The table below gives the Young's modulus, longitudinal speed of sound and mean nearest-neighbour distance of 13 crystals of space group P-3m1 that contain oxygen, all calculated with PET-OMat-S in UPET 0.3.1.

```
crystal     Young's modulus (GPa)  longitudinal speed of sound (km/s)  mean nearest-neighbour distance (Å)
CsMo2BiO8                      27                                2.97                                 1.95
LaScAl2O6                     178                                7.43                                 1.95
LaLuAl2O6                     179                                6.42                                 1.95
Ba2LaAl3O9                    188                                6.52                                 2.11
MgNi2O3                       253                                7.45                                 2.11
Hf2VO6                        297                                6.66                                 2.13
BaSr2Fe3O9                    200                                6.41                                 2.13
Zn2NiO3                       177                                6.28                                 2.14
Mn2NiO3                       194                                6.78                                 2.19
Lu2O3                         126                                4.58                                 2.22
Y2O3                          111                                5.99                                 2.28
CaCdO2                         79                                5.29                                 2.30
La2O3                          98                                4.98                                 2.44
```

Crystals with a higher longitudinal speed of sound mostly have a higher Young's modulus as well, though not without exceptions. Not every pair follows the tendency. LaScAl2O6 has a higher longitudinal speed of sound than BaSr2Fe3O9 (7.43 km/s against 6.41 km/s), yet its Young's modulus of 178 GPa is lower than the 200 GPa of BaSr2Fe3O9. The Young's modulus ranges from 27 GPa for CsMo2BiO8 to 297 GPa for Hf2VO6.